**Calculated mean nearest-neighbour distance, elastic constant C44, elastic constant C13 and elastic constant C33 for crystals of four elements**

Using UPET at the PET-OMat-S level, we calculated the mean nearest-neighbour distance, elastic constant C44, elastic constant C13 and elastic constant C33 of 16 crystals of four elements. The values are listed below.

```
crystal	mean nearest-neighbour distance (Å)	C44 (GPa)	C13 (GPa)	C33 (GPa)
ZrVWC2 (R3m)	2.14	104	146.19	392
NiPdRuSi6 (P3m1)	2.40	33	132.47	158
ZrHfAlN3 (P3m1)	2.16	146	124.05	473
Ti3Ta3Al2C4 (P-3m1)	2.27	134	102.48	323
VW2Si5Ge (I4mm)	2.59	165	94.03	391
Mn3Fe3Sn2N2 (P-4m2)	2.12	43	59.14	160
Mn3Cu2PtSb3 (P3m1)	2.65	27	52.75	133
In2Ni3PBr (R3m)	2.35	34	45.54	119
Ce2FeRuSi2 (P-4m2)	2.59	13	42.74	101
MgTiBi2S6 (R3)	2.52	23	34.20	71
Ba2CeWS6 (P4/mmm)	2.68	19	32.11	132
Ga2InSb2N (P3m1)	2.42	14	31.50	100
Cd3HgTe2Se2 (P3m1)	2.75	13	25.41	64
BaSrIn4Sb4 (P-3m1)	3.01	19	20.71	51
AlGa2In3Sb6 (P3m1)	2.75	18	19.67	83
K4PdPtC4 (P-3m1)	2.13	5	9.63	276
```

The highest elastic constant C44 here is that of VW2Si5Ge, 165 GPa, and the lowest is found for K4PdPtC4, 5 GPa. The elastic constant C44 and the elastic constant C13 broadly move together. A crystal with a higher elastic constant C44 will usually have a higher elastic constant C13, though not always. BaSrIn4Sb4 and Ce2FeRuSi2 go against this tendency. The elastic constant C44 is higher for BaSrIn4Sb4 (19 GPa) than for Ce2FeRuSi2 (13 GPa), whereas the elastic constant C13 of BaSrIn4Sb4, 20.71 GPa, is lower than that of Ce2FeRuSi2, 42.74 GPa. VW2Si5Ge and ZrVWC2 also go against the trend. The elastic constant C44 of VW2Si5Ge is higher than that of ZrVWC2 (165 GPa and 104 GPa respectively), but the elastic constant C13 of VW2Si5Ge, at 94.03 GPa, is lower than the 146.19 GPa found for ZrVWC2. Of the crystals in the table, 3 contain aluminium. Their mean elastic constant C44 is 99 GPa, whereas that of the rest is 39 GPa.